### Crystals of space group R-3m: mean nearest-neighbour distance, bulk modulus and Debye temperature from calculation

The mean nearest-neighbour distance, bulk modulus and Debye temperature shown for these 14 crystals of space group R-3m are calculated values, obtained with PET-OMAD-S in UPET.

| crystal | mean nearest-neighbour distance (Å) | bulk modulus (GPa) | elastic Debye temperature (K) |
|---|---|---|---|
| Al2Cu5Rh | 2.4551 | 156 | 296.2 |
| LiYS2 | 2.6921 | 51 | 370.9 |
| K4CdBi2 | 3.2418 | 11 | 112.0 |
| AgInTe2 | 2.9469 | 55 | 184.2 |
| Bi4S3 | 2.8661 | 40 | 160.6 |
| Nb3W | 2.7947 | 178 | 237.2 |
| Hf3Nb2CN4 | 2.2122 | 259 | 531.1 |
| Mg4AlSb | 2.8041 | 41 | 342.1 |
| YInN2 | 2.3727 | 166 | 477.4 |
| Ge2SeS3 | 2.4367 | 56 | 345.7 |
| Zr3Hf4N7 | 2.2415 | 254 | 530.0 |
| Ca2BrN | 2.5884 | 58 | 397.1 |
| Zr5C2N3 | 2.2881 | 230 | 650.9 |
| CsLaS2 | 3.0489 | 39 | 209.2 |

Across the table, bulk moduli run from 11 GPa for K4CdBi2 to 259 GPa for Hf3Nb2CN4. Sorting the table by bulk modulus reveals a broad trend: crystals with a higher bulk modulus mostly have a smaller mean nearest-neighbour distance. Nb3W and Ge2SeS3 do not fit the pattern. The bulk modulus of Nb3W, 178 GPa, is higher than that of Ge2SeS3, 56 GPa, but its mean nearest-neighbour distance is larger: 2.7947 Å versus 2.4367 Å. Comparing AgInTe2 with Mg4AlSb gives one more exception. The higher bulk modulus belongs to AgInTe2, at 55 GPa against 41 GPa, but its mean nearest-neighbour distance of 2.9469 Å is still larger than the 2.8041 Å of Mg4AlSb.